### Computed minimum direct gaps for crystals that contain calcium

Calculations with WC, carried out in Elk 10.4.9, provided the minimum direct gaps of the 9 crystals that contain calcium given in the table. All calculations were performed on structures previously relaxed with PBEsol. The mean atomic mass is not a calculated quantity. It follows directly from the chemical formula.

\begin{tabular}{lrrr}
\hline
crystal & structure & mean atomic mass (u) & minimum direct gap (eV) \\
\hline
CaF2 & fluorite & 26 & 7.60 \\
SrCaF4 & P4/nmm & 34 & 7.08 \\
CaTiO3 & cubic perovskite & 27 & 2.33 \\
CaC2 & I4/mmm & 21 & 2.20 \\
CaMg2As2 & P-3m1 & 48 & 1.57 \\
CaMg2Sb2 & P-3m1 & 66 & 1.39 \\
BaCaLi2As2 & P-3m1 & 57 & 0.86 \\
CaCd2P2 & P-3m1 & 65 & 0.85 \\
Ca2Si & antifluorite & 36 & 0.48 \\
\hline
\end{tabular}

Where the minimum direct gap is larger, the mean atomic mass is mostly lower. This trend is not followed by CaMg2Sb2 and Ca2Si. For CaMg2Sb2, the minimum direct gap is 1.39 eV and the mean atomic mass is 66 u, while for Ca2Si they are 0.48 eV and 36 u. Thus the minimum direct gap of CaMg2Sb2 is larger, but its mean atomic mass is higher. Of the crystals listed, CaF2 has the largest minimum direct gap (7.60 eV) and Ca2Si the smallest minimum direct gap (0.48 eV).